# Net spin moment per atom and density of states near the Fermi level for a set of crystals of two elements

The net spin moment per atom and density of states near the Fermi level given here for 15 crystals of two elements came from LDA calculations run in Quantum ESPRESSO 7.5. Before these calculations, all structures were relaxed with PBEsol. The mean atomic mass was worked out from the formula and was not part of the computed results.

| crystal | structure | net moment per atom (μB) | mean atomic mass (u) | DOS within 0.2 eV of the Fermi level (states/eV per atom) |
|---|---|---|---|---|
| MnO2 | Pnnm | 0.00 | 29 | 0.332 |
| NiCu3 | R-3m | 0.00 | 62 | 0.518 |
| CoSi2 | P6/mmm | 0.00 | 38 | 0.992 |
| InCo | CsCl type | 0.10 | 87 | 0.777 |
| Ni3Cu4 | I4/mmm | 0.11 | 61 | 0.897 |
| Ni3Pt | Cu3Au type | 0.58 | 93 | 1.655 |
| Co3Cu2 | P-3m1 | 0.93 | 61 | 0.692 |
| ZrFe2 | cubic Laves | 0.95 | 68 | 1.022 |
| FePt3 | Cu3Au type | 1.04 | 160 | 1.191 |
| TaCo7 | P4/mmm | 1.09 | 74 | 1.049 |
| Co3Ir | P4/mmm | 1.09 | 92 | 1.382 |
| CoNi | CsCl type | 1.11 | 59 | 1.849 |
| MnFe | Cmme | 1.38 | 55 | 1.459 |
| FeNi | R-3m | 1.55 | 57 | 0.931 |
| FeNi | CsCl type | 1.71 | 57 | 1.628 |

Where the net spin moment per atom was larger, the density of states near the Fermi level was mostly higher too. FeNi (R-3m) and Ni3Pt did not fit this. The net spin moment per atom of FeNi (R-3m) was larger (1.55 μB against 0.58 μB), but its density of states near the Fermi level, 0.931 states/eV per atom, was lower than the 1.655 states/eV per atom of Ni3Pt. Another exception was found for Co3Cu2, which had a larger net spin moment per atom than CoSi2 (0.93 μB and 0.00 μB) but a density of states near the Fermi level that was lower (0.692 states/eV per atom and 0.992 states/eV per atom). Of the crystals in the table, 3 contain copper. Their mean density of states near the Fermi level was 0.702 states/eV per atom, against 1.189 states/eV per atom for the others. The density of states near the Fermi level was highest for CoNi and lowest for MnO2, with values of 1.849 states/eV per atom and 0.332 states/eV per atom. With almost equal net spin moments per atom, 1.09 μB for TaCo7 and 1.11 μB for CoNi, the two crystals still differed clearly in density of states near the Fermi level: 1.049 states/eV per atom against 1.849 states/eV per atom.